Shear modulus and mean nearest-neighbour distance for a set of crystals of three elements

All values in the table below are results of calculations with MACE-MPA-0+D3(BJ) in MACE. They give the shear modulus and mean nearest-neighbour distance of 16 crystals of three elements.

```
crystal    structure  shear modulus (GPa)  mean nearest-neighbour distance (Å)
Cd6Te5Se          Cm                   11                                 2.78
MgZnSe2         P3m1                   18                                 2.49
ZrSnS4          P2/m                   24                                 2.57
Sn4SeS7         P3m1                   25                                 2.58
ZrHf4Se10       C2/m                   25                                 2.66
MoSeS         P6_3mc                   40                                 2.45
Mg3Zn4O7        Imm2                   42                                 1.98
Ga3InO6           Cm                   51                                 1.89
Lu2SO2          Ima2                   56                                 2.29
MgGeN2          P3m1                   67                                 1.88
SrCaO2         P-3m1                   69                                 2.48
ZrGeO4        P4/nbm                   74                                 1.87
La3Sc2N5        C2/m                   78                                 2.34
Mg4ZnO5       I4/mmm                  110                                 2.10
Al5GaN6          R32                  118                                 1.89
YSc2N3          C2/m                  149                                 2.27
```

A higher shear modulus goes, as a rule, with a smaller mean nearest-neighbour distance. An exception is La3Sc2N5 compared with Ga3InO6. Although La3Sc2N5 has the higher shear modulus, 78 GPa against 51 GPa, its mean nearest-neighbour distance of 2.34 Å is larger than the 1.89 Å of Ga3InO6. The largest mean nearest-neighbour distance in the table belongs to Cd6Te5Se, with 2.78 Å, and the smallest to ZrGeO4, with 1.87 Å.